Band gap and mean nearest-neighbour distance across sheets that contain platinum

The numbers below are calculated, not measured: band gap and mean nearest-neighbour distance for 9 sheets that contain platinum, obtained with PBE in Quantum ESPRESSO.

```
crystal      band gap (eV)  mean nearest-neighbour distance (Å)
Tl2Pt4Bi3I3          1.142                                2.780
ZrPtSe4              0.222                                2.590
HfPtSe4              0.319                                2.584
TiPtSe4              0.000                                2.548
PtTeS                0.862                                2.543
Nb2PtSnS8            0.000                                2.466
Pt3Se4S2             1.490                                2.461
NbPtS4               0.000                                2.435
TiPtSeS3             0.845                                2.390
```

The mean nearest-neighbour distance hardly separates Nb2PtSnS8 (2.466 Å) from Pt3Se4S2 (2.461 Å), but the band gap does: 0.000 eV for the first and 1.490 eV for the second. Sorting by mean nearest-neighbour distance doesn't put the band gap values in any recognisable order for this table.